Distance to the site's neighbours, maximum gap near the Fermi level and change in volume per atom of point defects in crystals that contain tellurium

Unnamed-code calculations with r2SCAN gave the distance to the site's neighbours, maximum gap near the Fermi level and change in volume per atom of the 14 point defects in crystals that contain tellurium in the table.

<table>
<tr><th>crystal</th><th>crystal structure</th><th>defect</th><th>mean distance to neighbours (Å)</th><th>max. gap near the Fermi level (eV)</th><th>change in volume (%)</th></tr>
<tr><td>AlCdBiTe</td><td>R3m</td><td>P-doped, cell of 28 atoms</td><td>2.46</td><td>0.4</td><td>-2.318</td></tr>
<tr><td>Cs2MnTe2</td><td>C2/c</td><td>Ba-doped, cell of 30 atoms</td><td>3.87</td><td>2.3</td><td>-2.173</td></tr>
<tr><td>Pb4TeSe3</td><td>Cmmm</td><td>S-doped, cell of 32 atoms</td><td>3.04</td><td>0.6</td><td>-1.682</td></tr>
<tr><td>VAg3Te4</td><td>P-43m</td><td>Pt-doped, cell of 32 atoms</td><td>2.60</td><td>0.4</td><td>-1.617</td></tr>
<tr><td>BeTe</td><td>zinc blende</td><td>S-doped, cell of 54 atoms</td><td>2.21</td><td>2.4</td><td>-1.471</td></tr>
<tr><td>Ag2SiTe3</td><td>Cmc2_1</td><td>Au-doped, cell of 36 atoms</td><td>2.75</td><td>0.7</td><td>-0.325</td></tr>
<tr><td>Ga2CuAgTe2Se2</td><td>C2</td><td>10% Zn</td><td>2.54</td><td>0.6</td><td>-0.285</td></tr>
<tr><td>Mg2Zn2Hg3Te7</td><td>Cm</td><td>7.14% Sb</td><td>2.71</td><td>0.7</td><td>-0.228</td></tr>
<tr><td>Mg2InAgTe4</td><td>I-42m</td><td>Cd-doped, cell of 40 atoms</td><td>2.83</td><td>1.6</td><td>-0.154</td></tr>
<tr><td>SrZrTeO6</td><td>P312</td><td>Hf-doped, cell of 54 atoms</td><td>2.09</td><td>3.4</td><td>-0.120</td></tr>
<tr><td>AlAgTe2</td><td>I-42d</td><td>Ga-doped, cell of 32 atoms</td><td>2.64</td><td>1.5</td><td>-0.001</td></tr>
<tr><td>Al2TeC</td><td>R3m</td><td>Ga-doped, cell of 64 atoms</td><td>1.96</td><td>0.4</td><td>0.020</td></tr>
<tr><td>Pb6Te2Se3S</td><td>C2/m</td><td>11.1% Cl</td><td>3.23</td><td>0.8</td><td>0.904</td></tr>
<tr><td>Ag2HgGeTe3S</td><td>Cm</td><td>Br-doped, cell of 32 atoms</td><td>2.77</td><td>0.2</td><td>2.979</td></tr>
</table>

A plot of maximum gap near the Fermi level against distance to the site's neighbours for these crystals would show scatter rather than a trend. The maximum gap near the Fermi level ranges from 0.2 eV for Br-doped Ag2HgGeTe3S to 3.4 eV for Hf-doped SrZrTeO6.